The band gap and net spin moment per atom of single layers

For 9 single layers I calculated the band gap and net spin moment per atom with r2SCAN+rVV10, running the calculations in the unnamed plane-wave code. The results are in the table that follows.

| crystal | band gap (eV) | net moment per atom (μB) |
|---|---|---|
| CrTe2 | 0.00 | 0.8 |
| CrBr2 | 0.98 | 1.3 |
| MnSb2F12 | 2.78 | 0.3 |
| V2Br3ClF2 | 0.48 | 0.5 |
| V2Br3Cl3 | 0.00 | 0.5 |
| CrGa2S4 | 0.00 | 0.6 |
| MnGeTe3 | 0.00 | 0.8 |
| Cr2InFeCl4O4 | 0.71 | 0.9 |
| MnCrAl2Cl4O4 | 0.57 | 0.6 |

The band gap and the net spin moment per atom do not appear to be related in any clear way here.